We ran PBEsol calculations in SIESTA 5.4.2 for 8 crystals of space group R3m, and the table shows the resulting band gap and mean nearest-neighbour distance. No calculation was needed for the mean atomic mass, because it is set by the formula of each crystal. With PBEsol, calculated band gaps usually come out smaller than those from measurements.

\begin{tabular}{lrrr}
\hline
crystal & mean atomic mass (u) & band gap (eV) & mean nearest-neighbour distance (Å) \\
\hline
MgAl2O4 & 20.3 & 4.36 & 1.876 \\
MgGa2O4 & 32.5 & 2.36 & 1.948 \\
GaIn3N4 & 58.8 & 0.00 & 2.086 \\
Mg2Cd2HgS5 & 63.4 & 1.04 & 2.497 \\
NbAu3Te3Se & 143.2 & 0.94 & 2.624 \\
Sn4TeSeS6 & 72.8 & 0.16 & 2.642 \\
Al2GaIn2Sb5 & 96.2 & 0.00 & 2.704 \\
In3AgAu2 & 141.0 & 0.00 & 2.759 \\
\hline
\end{tabular}

As a rule of thumb for this set, the larger the mean nearest-neighbour distance, the higher the mean atomic mass, with some exceptions. The trend does not hold for Al2GaIn2Sb5 and NbAu3Te3Se. Al2GaIn2Sb5 has a larger mean nearest-neighbour distance than NbAu3Te3Se (2.704 Å and 2.624 Å). Its mean atomic mass of 96.2 u is still lower than the 143.2 u of NbAu3Te3Se. NbAu3Te3Se and Sn4TeSeS6 have nearly the same mean nearest-neighbour distance (2.624 Å and 2.642 Å), but their mean atomic masses clearly differ: 143.2 u against 72.8 u.